Computed minimum direct gap and energy above the bulk for a set of sheets that contain oxygen

Listed below are the minimum direct gap and energy above the bulk of 9 sheets that contain oxygen, as calculated using rev-vdW-DF2 and the Quantum ESPRESSO 7.5 code.

| crystal | form | minimum direct gap (eV) | energy above the bulk (J/m²) |
|---|---|---|---|
| WMo3O12 | 2 layers | 2.1 | 0.293 |
| ZnPtO2 | 3 layers | 0.9 | 0.515 |
| CdH2O2 | 2 layers | 1.9 | 0.500 |
| Tl3As5O9 | single layer | 2.0 | 0.815 |
| B2O3 | 2 layers | 5.5 | 0.297 |
| MgPb3O4 | single layer | 2.6 | 0.233 |
| CdPbO2 | 4 layers | 1.3 | 0.375 |
| NbSn2BiO6 | 2 layers | 2.5 | 0.224 |
| MgSn3O4 | single layer | 1.3 | 0.637 |

Of all entries, Tl3As5O9 shows the highest energy above the bulk, 0.815 J/m², and NbSn2BiO6 the lowest, 0.224 J/m². The data indicate an inverse tendency: where the energy above the bulk is higher, the minimum direct gap is mostly smaller. An exception is Tl3As5O9: its energy above the bulk (0.815 J/m²) is higher than that of CdPbO2 (0.375 J/m²), yet its minimum direct gap (2.0 eV) is larger than that of CdPbO2 (1.3 eV). Although WMo3O12 and B2O3 have nearly the same energy above the bulk (0.293 J/m² and 0.297 J/m²), their minimum direct gap differs markedly (2.1 eV and 5.5 eV).